We use GPAW to calculate, with LDA, the effective electron mass and effective hole mass of 10 crystals that contain selenium. The table collects the results. The structures come from an earlier relaxation with rev-vdW-DF2. The formula fixes the mean atomic mass, so no calculation enters it.

```
crystal            mean atomic mass (u)  electron mass (mₑ)  hole mass (mₑ)
ZnGeSeS (P-6m2)                   62.26               0.163           0.642
Ge2SeS (Pm)                       64.07               0.239           0.452
Ge2SeS (Pmc2_1)                   64.07               0.237           0.433
GeSnSeS (P2_1/m)                  75.59               0.208           0.274
Ge3PbSe2S2 (Imm2)                 80.89               0.631           0.160
PtSnP2Se6 (C2)                    84.96               0.548           1.917
Ge3PbSe3S (Pm)                    86.76               0.311           0.392
Ge2Sn2Te2SeS (Pm)                 93.61               0.329           0.424
W2Mo2Te7Se (P3m1)                127.65               0.547           1.418
Pb2SeS (Amm2)                    131.36               0.144           0.206
```

The effective electron mass is largest for Ge3PbSe2S2 and smallest for Pb2SeS: 0.631 mₑ against 0.144 mₑ. In this table, the mean atomic mass and the effective electron mass show no clear relation.